## Table of mean nearest-neighbour distance and maximum zone-centre phonon frequency without LO shift for crystals of space group Imm2 that contain nitrogen

The table lists the mean nearest-neighbour distance and maximum zone-centre phonon frequency without LO shift of 11 crystals of space group Imm2 that contain nitrogen, calculated with PET-MAD-S 1.6+D3(BJ) in UPET 0.3.1.

| crystal | mean nearest-neighbour distance (Å) | max. phonon at Γ, no LO shift (cm⁻¹) |
|---|---|---|
| AlB3N4 | 1.4955 | 1548.13 |
| GaB3N4 | 1.5017 | 1594.61 |
| AgNO2 | 1.5031 | 1291.78 |
| InB3N4 | 1.5170 | 1661.44 |
| ScAlInN3 | 2.1162 | 639.67 |
| YSc2Al2N5 | 2.1240 | 757.12 |
| Y2Sc3Al2N7 | 2.1541 | 742.98 |
| Y2Sc3Ga2N7 | 2.1922 | 688.69 |
| LuScInN3 | 2.2797 | 560.24 |
| YScInN3 | 2.2888 | 544.18 |
| In7P6N | 2.4327 | 507.31 |

At 2.4327 Å, the mean nearest-neighbour distance of In7P6N is the largest in the table. The smallest is that of AlB3N4, at 1.4955 Å. A higher maximum zone-centre phonon frequency without LO shift is, as a rule, accompanied by a smaller mean nearest-neighbour distance.

InB3N4 and AlB3N4 go against this tendency. The maximum zone-centre phonon frequency without LO shift of InB3N4 is higher (1661.44 cm⁻¹ against 1548.13 cm⁻¹), yet its mean nearest-neighbour distance is larger: 1.5170 Å against 1.4955 Å. The series AlB3N4 1.4955 Å, GaB3N4 1.5017 Å, InB3N4 1.5170 Å shows the mean nearest-neighbour distance rising at every step down the group.

The calculations do not settle which of these crystals can actually be made. Some of them exist only on paper.